Shear modulus and bulk modulus across crystals that contain antimony

Below are 11 crystals that contain antimony with their shear modulus and bulk modulus, calculated with PET-OMat-S using UPET. The mean atomic mass is set by the formula alone, not by the calculations.

```
crystal              shear modulus (GPa)  bulk modulus (GPa)  mean atomic mass (u)
B4SbAs2P (P-42m)                  108.42               122.2                  43.2
BSb (wurtzite)                     82.82                99.3                  66.3
GaBSbP (I2_12_12_1)                52.53                84.9                  58.3
GaPt2Sb (Pmn2_1)                   39.37               125.7                 145.4
Ga3InSbP3 (Pmm2)                   34.21                59.2                  67.3
AlGa2SbAs2 (I-4m2)                 33.92                55.8                  73.0
AlGa3Sb2As2 (P3m1)                 30.36                49.8                  78.7
Ga2In2SbAs2P (Pmm2)                28.94                51.4                  84.0
SnSb (rock salt)                   25.27                48.4                 120.2
In5Sb2AsP2 (Cm)                    24.71                45.7                  95.4
AlGa2InSb4 (Pm)                    23.74                42.0                  96.0
```

By shear modulus, B4SbAs2P comes out on top with 108.42 GPa and AlGa2InSb4 at the bottom with 23.74 GPa. As a rule, a higher bulk modulus comes with a higher shear modulus here, with some exceptions. The tendency does not hold for GaPt2Sb and BSb. With 125.7 GPa, GaPt2Sb has a higher bulk modulus than BSb (99.3 GPa), while its shear modulus, 39.37 GPa, is lower than that of BSb (82.82 GPa).